What follows are the calculated band gaps of 14 crystals that contain oxygen. The method was r2SCAN+D3(BJ), and the program was GPAW. The geometries used here were relaxed in advance with r2SCAN. The mean atomic mass comes from the formula alone, not from the calculations.

```
crystal,mean atomic mass (u),band gap (eV)
CdAgHCO3 (P-6m2),40.19,2.2
BAsO4 (I-4),24.95,5.5
GeO2 (fluorite),34.88,0.0
Si2GePbO8 (C2),38.67,2.5
SiGeO4 (P2_1/c),27.45,3.9
Al2O3 (R-3c),20.39,7.2
SiO2 (Fd-3m),20.03,6.1
Al2CO (P-4m2),20.49,1.4
RbCdHCO3 (P-6m2),36.98,1.6
InCuO2 (R-3m),52.59,0.7
SiGe3O8 (R-3),31.16,2.4
Na2SiO3 (Cmc2_1),20.34,4.7
SiO2 (P6_222),20.03,6.4
ZnCuO2 (P3m1),40.23,0.0
```

Look down the table, and a pattern appears. A higher mean atomic mass generally goes with a smaller band gap. Si2GePbO8 and Al2CO break the pattern. The mean atomic mass of Si2GePbO8, 38.67 u, is higher than the 20.49 u of Al2CO. Even so, its band gap is larger: 2.5 eV against 1.4 eV. Take Al2CO and Na2SiO3. Their mean atomic mass is almost equal, at 20.49 u and 20.34 u. Yet the band gap is 1.4 eV for one and 4.7 eV for the other.